Unnamed-code calculations at the r2SCAN+rVV10 level gave the electron affinity, band gap and ionisation energy of the 14 films that contain magnesium listed here.

```
crystal	crystal structure	film	electron affinity (eV)	band gap (eV)	ionisation energy (eV)
MgCN2(11-20)	P6_3/mmc	8.1 Å	1.768	3.6	5.3
MgTiO3(0001)	R-3	9.2 Å	1.926	4.1	6.0
Mg2ZnO3(010)	Immm	4.3 Å	2.269	2.9	5.2
BaMg2As2(11-20)	P-3m1	8.9 Å	2.544	1.7	4.2
MgSiO3(110)	Cmcm	5.2 Å	2.778	4.3	7.1
MgZn2Te3(11-20)	P3m1	4.4 Å	2.809	3.0	5.8
MgNiO3(0001)	R-3	4.5 Å	2.817	1.9	4.7
MgZnO2(010)	Pmc2_1	22.4 Å	3.080	2.1	5.2
MgZnTe2(110)	I-42d	6.7 Å	3.431	2.3	5.7
MgCdS2(11-20)	P3m1	10.2 Å	3.646	2.8	6.5
MgVO3(010)	Cmcm	15.2 Å	3.744	1.5	5.2
MgZn3O4(11-20)	P3m1	6.6 Å	3.810	2.2	6.0
Mg2AlAgS4(100)	I-42m	8.5 Å	4.561	1.9	6.5
Mg2ZnHgO4(010)	Amm2	12.0 Å	4.827	0.8	5.7
```

Band gap and electron affinity mostly move in opposite directions here. One exception: MgCdS2(11-20) has a larger band gap than BaMg2As2(11-20) (2.8 eV against 1.7 eV), while its electron affinity is larger (3.646 eV against 2.544 eV). The largest electron affinity belongs to Mg2ZnHgO4(010), the smallest to MgCN2(11-20).